Computed formation energy, mean nearest-neighbour distance and density for crystals of three elements

Listed below are the formation energy, mean nearest-neighbour distance and density of 9 crystals of three elements, as calculated with MACE-MPA-0+D3(BJ) in MACE. It should be kept in mind that the mean atomic mass follows from the formula and is not a calculated result.

```
crystal   structure  mean atomic mass (u)  formation energy (eV/atom)  mean nearest-neighbour distance (Å)  density (g/cm³)
SnSiO4         Ima2                  35.1                       -2.15                                1.731              2.5
ZnGa2S4        R-3m                  47.6                       -0.76                                2.280              3.9
HfTiO4       Pmc2_1                  48.4                       -3.34                                1.915              4.2
Al2InAs3       C222                  65.6                       -0.33                                2.487              4.4
ZrTiO4         Pnc2                  33.8                       -3.37                                1.917              4.9
CdSeO4       Pmn2_1                  42.6                       -1.07                                1.768              5.2
InAlN2        P-4m2                  42.5                       -0.75                                1.968              5.6
Cd3SeS2       P-3m1                  80.1                       -0.59                                2.742              6.4
Ba3Sn2O7     I4/mmm                  63.5                       -2.54                                2.251              6.7
```

The largest mean nearest-neighbour distance in the table is found for Cd3SeS2 (2.742 Å), and the smallest mean nearest-neighbour distance for SnSiO4 (1.731 Å). In most cases, the mean atomic mass is higher where the mean nearest-neighbour distance is larger. One deviation is seen for ZrTiO4 compared with CdSeO4: the mean nearest-neighbour distance is larger for ZrTiO4 (1.917 Å) than for CdSeO4 (1.768 Å), whereas the mean atomic mass of ZrTiO4 (33.8 u) is lower than that of CdSeO4 (42.6 u).